Maximum zone-centre phonon frequency without LO shift, minimum optical phonon frequency and volume per atom in a set of crystals of space group F-43m

This table gathers calculated maximum zone-centre phonon frequency without LO shift, minimum optical phonon frequency and volume per atom for 12 crystals of space group F-43m. The calculations were done in GPAW 26.7.0 with LDA.

```
crystal	max. phonon at Γ, no LO shift (cm⁻¹)	min. optical phonon at Γ (cm⁻¹)	volume per atom (Å³)
TaMnAlCo	342.22	206	12.386
NbMnAlCo	341.77	221	12.393
Li2AlRh	457.63	238	12.758
Li2AlPt	453.77	215	13.141
Li2AlAg	415.41	190	14.517
TaNbRuW	246.85	149	15.465
LiMgRhSn	376.55	152	15.509
MgCuPdSn	249.40	94	15.553
Li2AuSn	352.85	122	16.135
MgAgPdSn	227.02	86	16.901
LiMgAgSn	308.62	120	17.580
Cd2AgSn	99.19	58	20.479
```

Crystals with a higher minimum optical phonon frequency mostly have a smaller volume per atom. Li2AlRh and TaMnAlCo go against this. Although Li2AlRh has the higher minimum optical phonon frequency of the two, 238 cm⁻¹ against 206 cm⁻¹, its volume per atom is larger, 12.758 Å³ against 12.386 Å³.